For 11 crystals of space group P-3m1 that contain carbon, we calculated the lattice parameters a with rev-vdW-DF2, using Quantum ESPRESSO, and collect the results here. Mean atomic masses come from the chemical formulas, not from the calculations.

<table>
<tr><th>crystal</th><th>a (Å)</th><th>mean atomic mass (u)</th></tr>
<tr><td>MgTl2C2</td><td>3.68</td><td>91.42</td></tr>
<tr><td>Tl2PbC2</td><td>3.62</td><td>128.00</td></tr>
<tr><td>GaCI</td><td>3.53</td><td>69.54</td></tr>
<tr><td>GaCBr</td><td>3.43</td><td>53.88</td></tr>
<tr><td>GaCCl</td><td>3.32</td><td>39.06</td></tr>
<tr><td>InAgB2C2</td><td>2.82</td><td>44.72</td></tr>
<tr><td>InAuB2C2</td><td>2.81</td><td>59.57</td></tr>
<tr><td>AgAuB2C2</td><td>2.76</td><td>58.41</td></tr>
<tr><td>CuAgB2C2</td><td>2.74</td><td>36.18</td></tr>
<tr><td>LiAuB2C2</td><td>2.72</td><td>41.59</td></tr>
<tr><td>HC</td><td>2.53</td><td>6.51</td></tr>
</table>

- Broadly, a larger lattice parameter a goes with a higher mean atomic mass in this set.
- Despite a lattice parameter a of 3.32 Å, larger than the 2.76 Å of AgAuB2C2, GaCCl has a mean atomic mass of 39.06 u, which is lower than the 58.41 u of AgAuB2C2.
- The largest lattice parameter a in the table belongs to MgTl2C2 (3.68 Å), the smallest to HC (2.53 Å).
- The 5 crystals that contain boron have a mean lattice parameter a of 2.77 Å, the others 3.35 Å.